**Table: density of states near the Fermi level and maximum atomic spin moment of crystals of two elements**

Below are 13 crystals of two elements. For each one, the table gives density of states near the Fermi level and maximum atomic spin moment. The values come from SCAN calculations in GPAW 26.7.0.

| crystal | structure | DOS within 0.2 eV of the Fermi level (states/eV per atom) | max. spin moment of an atom (μB) |
|---|---|---|---|
| RhRu | CsCl type | 1.3 | 1.35 |
| FeNi | CsCl type | 1.3 | 3.09 |
| HfRu3 | Cu3Au type | 1.1 | 0.00 |
| FePt | CsCl type | 1.0 | 3.24 |
| FePd | CsCl type | 1.0 | 3.26 |
| VCl | rock salt | 0.8 | 2.94 |
| MnRh | CsCl type | 0.8 | 3.63 |
| FeRh | CsCl type | 0.8 | 3.38 |
| VPd3 | Cu3Au type | 0.8 | 1.58 |
| TiAu | CsCl type | 0.7 | 0.68 |
| ZrV | CsCl type | 0.6 | 1.99 |
| HfV | CsCl type | 0.5 | 1.97 |
| AlCo3 | Cu3Au type | 0.4 | 1.51 |

Maximum atomic spin moment does not tell us much about density of states near the Fermi level here. There is no clear pattern. MnRh has the largest maximum atomic spin moment, at 3.63 μB. HfRu3 has the smallest, at 0.00 μB.